## Computed lattice parameter c, lattice parameter b and volume per atom of crystals of space group P1 that contain phosphorus

This table gives the lattice parameter c, lattice parameter b and volume per atom of 7 crystals of space group P1 that contain phosphorus. The values come from PET-OMAD-S+D3(BJ) calculations run in UPET.

\begin{tabular}{lrrr}
\hline
crystal & c (Å) & b (Å) & volume per atom (Å³) \\
\hline
AlGaInP3 & 9.5937 & 7.8358 & 21.29 \\
Al3InAs2P2 & 7.9367 & 7.9374 & 22.16 \\
AlGa7In4As6P6 & 10.5633 & 7.6599 & 22.43 \\
Al5Ga3In4As6P6 & 10.5636 & 7.6676 & 22.50 \\
Al5In3As4P4 & 8.0058 & 8.0122 & 22.74 \\
AlIn3As2P2 & 8.2264 & 8.2272 & 24.62 \\
Al2In2SbAs2P & 10.1262 & 8.3287 & 25.20 \\
\hline
\end{tabular}

The volume per atom mostly rises with the lattice parameter b. Crystals with a larger lattice parameter b usually show a larger volume per atom. AlGaInP3 and AlGa7In4As6P6 form an exception. The lattice parameter b of AlGaInP3 is 7.8358 Å, against 7.6599 Å for AlGa7In4As6P6. The volume per atom of AlGaInP3 is 21.29 Å³, which is smaller than the 22.43 Å³ of AlGa7In4As6P6. Al3InAs2P2 and Al5Ga3In4As6P6 form one more exception. With 7.9374 Å, Al3InAs2P2 has a larger lattice parameter b than Al5Ga3In4As6P6 with 7.6676 Å. Even so, Al3InAs2P2 has a smaller volume per atom, at 22.16 Å³ against 22.50 Å³. The calculations cover crystals that may never have been made. Some of them exist only on paper.